**Crystals of space group I4/mmm: density and volume per atom**

Table lists 14 crystals of space group I4/mmm with density and volume per atom, calculated with PBEsol+D4 in VASP. The mean atomic mass needs no calculation and is given from the formula.

| crystal | density (g/cm³) | volume per atom (Å³) | mean atomic mass (u) |
|---|---|---|---|
| Ba2Os | 8.29 | 31.03 | 154.96 |
| HgTe | 10.32 | 26.41 | 164.09 |
| Sn | 7.62 | 25.87 | 118.71 |
| Sb | 7.91 | 25.57 | 121.76 |
| In | 7.68 | 24.84 | 114.82 |
| Mg3Te | 3.65 | 22.79 | 50.13 |
| Cd3Se | 7.73 | 22.34 | 104.05 |
| CuSn3 | 7.92 | 22.01 | 104.92 |
| Ga | 6.86 | 16.89 | 69.72 |
| Al2Cu | 4.23 | 15.38 | 39.17 |
| TiAl3 | 3.49 | 15.32 | 32.20 |
| WSi2 | 10.08 | 13.18 | 80.00 |
| MoSi2 | 6.44 | 13.07 | 50.71 |
| Cu | 9.64 | 10.95 | 63.55 |

- In most rows a higher density goes with a higher mean atomic mass.
- Exception: Cu has the higher density (9.64 g/cm³ vs 7.62 g/cm³ for Sn), but its mean atomic mass is lower (63.55 u vs 118.71 u).
- Sn is the less dense of the two even though its atoms are heavier. The reason is space: the volume per atom is 25.87 Å³ for Sn, against 10.95 Å³ for Cu.